This table holds the maximum atomic spin moment and maximum gap near the Fermi level that I calculated for 11 point defects in crystals that contain zinc. The calculations were done with PBE+D3(BJ) in CP2K 2026.2. The crystal structures were relaxed beforehand with PBEsol.

```
crystal,crystal structure,defect,max. spin moment of an atom (μB),max. gap near the Fermi level (eV)
MgZnSiO4,Imma,"Cu-doped, cell of 28 atoms",0.7,1.04
Zn2Al3GaO8,R-3m,"Cu-doped, cell of 28 atoms",0.7,2.13
ZnSe2,Pa-3,"Br-doped, cell of 24 atoms",0.7,0.38
Zn2SeS,P-4m2,"Zn-on-S antisite, cell of 32 atoms",0.6,1.19
MgZn6CdO8,Cm,"N-doped, cell of 32 atoms",0.5,0.62
Mg4Zn3O7,Cm,"Zn vacancy (site 3 of 3), cell of 27 atoms",0.3,2.83
Mg3ZnO4,R-3m,"Zn vacancy, cell of 31 atoms",0.3,3.57
MgZnSn2O6,R3,"Zn-on-Sn antisite (site 2 of 2), cell of 40 atoms",0.2,1.66
MgZnO2,R-3m,"Mg vacancy, +2.4% biaxial strain in the (0001) plane, cell of 27 atoms",0.2,2.49
MgZnCdO3,P3m1,"Cd vacancy (site 1 of 2), cell of 35 atoms",0.0,0.99
MgZn3O4,P3m1,"Mg vacancy, cell of 31 atoms",0.0,1.45
```

The largest maximum gap near the Fermi level in the table belongs to the Zn vacancy in Mg3ZnO4 (3.57 eV), the smallest to Br-doped ZnSe2 (0.38 eV). In this table, knowing the maximum atomic spin moment of a crystal tells me little about its maximum gap near the Fermi level.